**Volume per atom and density calculated for elemental crystals**

The table lists the volume per atom and density of 11 elemental crystals, calculated with PW91 in SIESTA 5.4.2.

<table>
<tr><th>crystal</th><th>structure</th><th>volume per atom (Å³)</th><th>density (g/cm³)</th></tr>
<tr><td>Mn</td><td>bcc</td><td>10.947</td><td>8.334</td></tr>
<tr><td>Zn</td><td>hcp</td><td>14.478</td><td>7.499</td></tr>
<tr><td>Ir</td><td>fcc</td><td>14.562</td><td>21.919</td></tr>
<tr><td>Tc</td><td>hcp</td><td>14.578</td><td>11.152</td></tr>
<tr><td>Ir</td><td>P6_3/mmc</td><td>14.635</td><td>21.810</td></tr>
<tr><td>Mo</td><td>fcc</td><td>16.108</td><td>9.891</td></tr>
<tr><td>Al</td><td>I4_1/amd</td><td>19.538</td><td>2.293</td></tr>
<tr><td>As</td><td>R-3m</td><td>22.983</td><td>5.413</td></tr>
<tr><td>Sb</td><td>Pm-3m</td><td>30.855</td><td>6.553</td></tr>
<tr><td>Y</td><td>hcp</td><td>32.494</td><td>4.543</td></tr>
<tr><td>Na</td><td>fcc</td><td>36.618</td><td>1.042</td></tr>
</table>

In general, the density is lower where the volume per atom is larger. The tendency fails for Ir (P6_3/mmc) and Mn. Although Ir (P6_3/mmc) has the larger volume per atom, 14.635 Å³ against 10.947 Å³, its density of 21.810 g/cm³ is higher than the 8.334 g/cm³ of Mn. Despite a larger volume per atom, Ir (P6_3/mmc) is denser than Mn. The reason is the heavier average atom in Ir (P6_3/mmc): 192 u, against 55 u. Zn and Ir (fcc) have almost the same volume per atom (14.478 Å³ and 14.562 Å³) but clearly different density (7.499 g/cm³ and 21.919 g/cm³). In this set, Mn has the smallest volume per atom, 10.947 Å³, and Na the largest, 36.618 Å³.

With PW91, calculated volumes are usually a little too large, so the densities come out slightly low.